Listed below are 13 crystals of space group I4/mmm together with their basal-plane Drude plasma energy, electron–phonon coupling constant, basal-plane phonon-limited resistivity at 300 K and basal-plane product of resistivity and mean free path. All values were calculated with r2SCAN using the unnamed code.

| crystal | basal-plane Drude plasma energy (eV) | electron–phonon coupling λ | basal-plane phonon-limited resistivity at 300 K (μΩ cm) | basal-plane product of resistivity and mean free path (×10⁻¹⁶ Ω m²) |
|---|---|---|---|---|
| NiCu2 | 6.584 | 0.145 | 3 | 6.05 |
| Ni3Sn | 4.391 | 0.146 | 10 | 12.77 |
| InNi3 | 3.868 | 0.162 | 12 | 11.68 |
| CaCo2Ge2 | 3.363 | 0.167 | 17 | 21.40 |
| ScAu2 | 4.784 | 0.174 | 10 | 16.12 |
| NbMo2 | 7.520 | 0.233 | 4 | 8.07 |
| Cu3Si | 7.508 | 0.260 | 5 | 8.92 |
| CaCu2Ge2 | 5.470 | 0.309 | 12 | 14.75 |
| ZrRu2Si2 | 4.519 | 0.424 | 27 | 16.14 |
| InAu3 | 8.524 | 0.639 | 11 | 9.09 |
| SrNi2Ge2 | 5.427 | 0.904 | 43 | 9.12 |
| Nb2Ru | 5.875 | 0.960 | 28 | 8.64 |
| TaAs2 | 8.443 | 0.967 | 17 | 7.49 |

Of all crystals in the table, NiCu2 has the smallest electron–phonon coupling constant (0.145) and TaAs2 the largest (0.967). Crystals with a larger electron–phonon coupling constant tend to have a higher basal-plane phonon-limited resistivity at 300 K as well. An exception is found for Cu3Si and InNi3: the electron–phonon coupling constant of Cu3Si is larger (0.260 against 0.162), yet its basal-plane phonon-limited resistivity at 300 K is lower (5 μΩ cm against 12 μΩ cm).